### Transverse speed of sound, Poisson's ratio, maximum zone-centre phonon frequency without LO shift and lattice parameter a across crystals of space group P-4m2

The table below lists 10 crystals of space group P-4m2 with their transverse speed of sound, Poisson's ratio, maximum zone-centre phonon frequency without LO shift and lattice parameter a, all calculated with GFN1-xTB in tblite 0.8.0.

| crystal | transverse speed of sound (km/s) | Poisson's ratio | max. phonon at Γ, no LO shift (cm⁻¹) | a (Å) |
|---|---|---|---|---|
| HfTi3S8 | 2.5 | 0.357 | 359 | 4.2281 |
| AlIn5P6 | 2.5 | 0.329 | 366 | 4.1900 |
| SiGe2Sn | 2.4 | 0.333 | 334 | 4.1659 |
| SiGe3 | 2.9 | 0.284 | 318 | 4.0692 |
| Ga3AlAs4 | 2.3 | 0.282 | 337 | 4.0543 |
| GaAlAs2 | 2.5 | 0.296 | 328 | 4.0182 |
| Si7Sn | 3.7 | 0.295 | 456 | 4.0152 |
| Be4Te3Se | 3.4 | 0.219 | 665 | 3.8673 |
| B2AsP | 5.6 | 0.174 | 743 | 3.2883 |
| TiSi3C4 | 5.1 | 0.299 | 767 | 3.1697 |

There is a tendency for the lattice parameter a to be smaller where the transverse speed of sound is higher. HfTi3S8 has a higher transverse speed of sound than Ga3AlAs4 (2.5 km/s vs. 2.3 km/s), yet the lattice parameter a of HfTi3S8 is larger: 4.2281 Å vs. 4.0543 Å.

The trend also fails for SiGe3 and GaAlAs2. For SiGe3 the transverse speed of sound is 2.9 km/s, against 2.5 km/s for GaAlAs2, so its transverse speed of sound is higher. Its lattice parameter a, however, is larger: 4.0692 Å compared with 4.0182 Å. Of all entries, B2AsP has the highest transverse speed of sound (5.6 km/s), while the transverse speed of sound of Ga3AlAs4 is lowest (2.3 km/s). The mean transverse speed of sound is 2.4 km/s among the 3 crystals that contain aluminium and 3.7 km/s among the others.